For 7 films that contain oxygen, this entry gives electron affinity, ionisation energy and minimum direct gap as obtained from PBEsol calculations in Quantum ESPRESSO. Relaxed structures served as input, obtained beforehand with r2SCAN.

| crystal | crystal structure | film | electron affinity (eV) | ionisation energy (eV) | minimum direct gap (eV) |
|---|---|---|---|---|---|
| TiO2(010) | Pbcn | 8.4 Å | 4.5 | 7.154 | 2.64 |
| Al2O3(100) | C2/m | 11.6 Å | 2.5 | 6.925 | 4.56 |
| NaNO2(110) | Imm2 | 15.2 Å | 3.3 | 5.670 | 2.39 |
| SiO2(110) | C222_1 | 8.8 Å | 4.3 | 7.043 | 2.79 |
| HfSiO4(010) | Cmmm | 6.6 Å | 5.1 | 7.284 | 2.18 |
| Li2O(111) | antifluorite | 7.9 Å | 0.9 | 3.959 | 3.03 |
| NaCNO(11-20) | R3m | 5.2 Å | 1.5 | 5.981 | 4.43 |

Al2O3(100) shows the largest minimum direct gap in the table (4.56 eV), while HfSiO4(010) shows the smallest (2.18 eV). Crystals with a larger minimum direct gap tend to have a smaller electron affinity. Al2O3(100) runs against this tendency: its minimum direct gap of 4.56 eV is larger than that of Li2O(111) (3.03 eV), yet its electron affinity, 2.5 eV, is larger than the 0.9 eV of Li2O(111).